For 7 films that contain silicon, the work function and surface energy were calculated with LDA. The program used was Quantum ESPRESSO. The table below shows the results.

| crystal | crystal structure | film | work function (eV) | surface energy (J/m²) |
|---|---|---|---|---|
| SiGe2C(11-20) | R3m | 5.3 Å | 4.689 | 0.91 |
| La2NiSi3(11-20) | P-6m2 | 6.0 Å | 3.674 | 1.39 |
| TiTaSi4(100) | Pmma | 7.1 Å | 4.647 | 1.77 |
| CoNiSi4(11-20) | R-3m | 5.6 Å | 5.101 | 1.95 |
| BaSi2(11-20) | P6/mmm | 10.2 Å | 3.322 | 0.57 |
| TiVCo2Si2(010) | P2_1/m | 5.4 Å | 4.939 | 3.19 |
| LaMgSi(110) | I4_1md | 6.1 Å | 3.680 | 1.08 |

Among these crystals, the work function ranges from 3.322 eV for BaSi2(11-20) to 5.101 eV for CoNiSi4(11-20). When the crystals are compared by surface energy, those with a higher surface energy mostly also have a larger work function. La2NiSi3(11-20) and SiGe2C(11-20) do not follow this tendency. La2NiSi3(11-20) has the higher surface energy (1.39 J/m² against 0.91 J/m²), but its work function is smaller (3.674 eV against 4.689 eV).